### Results for crystals that contain aluminium: mean nearest-neighbour distance and formation energy

Calculations with LDA in SIESTA have given us the mean nearest-neighbour distance and formation energy of 11 crystals that contain aluminium, which are set out in the table below. Unlike the other columns, the mean atomic mass was not calculated but taken from the formula of each crystal.

```
crystal       structure  mean atomic mass (u)  mean nearest-neighbour distance (Å)  formation energy (eV/atom)
YAl5N6              R32                  25.7                                 1.92                      -1.767
Na3Al3Ga2N6         P-6                  26.7                                 1.93                      -0.557
Al2Ni              Immm                  37.6                                 2.50                      -0.410
Al5Mo              R-3c                  38.5                                 2.69                      -0.248
Al2Ga3InN6         P3m1                  38.5                                 1.92                      -1.104
TaMnAl10           P312                  42.1                                 2.67                      -0.168
Al2CoCu         Heusler                  44.1                                 2.48                      -0.423
Al7Ir              Cmmm                  47.6                                 2.71                      -0.240
ZnAl2Se4            I-4                  62.2                                 2.41                      -0.811
AlIn3As2P2           C2                  72.9                                 2.45                      -0.292
AlGa2InSbAs3         Cm                  78.5                                 2.49                      -0.244
```

- The formation energy of YAl5N6 and of Na3Al3Ga2N6 differs clearly (-1.767 eV/atom and -0.557 eV/atom) even though their mean nearest-neighbour distance is nearly identical (1.92 Å and 1.93 Å).
- Looking across the table, the mean nearest-neighbour distance and the formation energy mostly move together, so that a larger mean nearest-neighbour distance usually comes with a higher formation energy.
- The comparison between Al2Ni and AlIn3As2P2 runs the other way. Although the mean nearest-neighbour distance of Al2Ni is larger, at 2.50 Å against 2.45 Å, its formation energy is lower, at -0.410 eV/atom against -0.292 eV/atom.